Mean nearest-neighbour distance, band gap and ionisation energy of films with (100) faces that contain nitrogen

Here you find 15 films with (100) faces that contain nitrogen, each with its mean nearest-neighbour distance, band gap and ionisation energy. These numbers come from PBE calculations run in the unnamed plane-wave code.

```
crystal	crystal structure	film	mean nearest-neighbour distance (Å)	band gap (eV)	ionisation energy (eV)
Al2BN3(100)	Cmc2_1	8.9 Å	1.6905	2.726	4.9
SiGeN2O(100)	P2_1	9.7 Å	1.6906	2.755	6.7
LiSiNO(100)	Pca2_1	10.5 Å	1.7043	3.551	6.0
Lu2Si3N4O3(100)	P-42_1m	11.4 Å	1.7518	1.441	4.7
Al9As2PN6(100)	–	10 Å, P at the surface	1.9664	1.329	5.2
Al9SbAs2N6(100)	–	10 Å, Sb at the surface	1.9787	1.338	5.1
Sc3Al2N5(100)	C2/m	3.5 Å	1.9932	0.896	4.8
Sc3GaN4(100)	I4/mmm	4.5 Å	2.1184	1.326	3.8
YSc4N5(100)	C2/m	14.1 Å	2.1563	0.323	3.8
In5AsN4(100)	Imm2	5.5 Å	2.1796	0.448	4.9
GaIn2As2N(100)	Imm2	7.8 Å	2.2037	0.724	4.9
Y2ScInN4(100)	I-4m2	4.8 Å	2.2349	1.010	3.4
AlIn2As2N(100)	Imm2	7.7 Å	2.2899	0.152	4.8
La4S3N2(100)	Pnnm	6.8 Å	2.5171	1.557	4.8
La4Se3N2(100)	Pnnm	14.4 Å	2.5473	0.549	3.2
```

Looking at the band gap column, the values range from 0.152 eV for AlIn2As2N(100) up to 3.551 eV for LiSiNO(100). On the whole, a larger mean nearest-neighbour distance tends to come with a smaller band gap. An exception: La4S3N2(100) has a mean nearest-neighbour distance of 2.5171 Å and Sc3Al2N5(100) one of 1.9932 Å, so the mean nearest-neighbour distance of La4S3N2(100) is larger. Even so, the band gap of La4S3N2(100) (1.557 eV) is larger than that of Sc3Al2N5(100) (0.896 eV). The 3 crystals that contain oxygen have a mean band gap of 2.582 eV, while the others average 1.032 eV.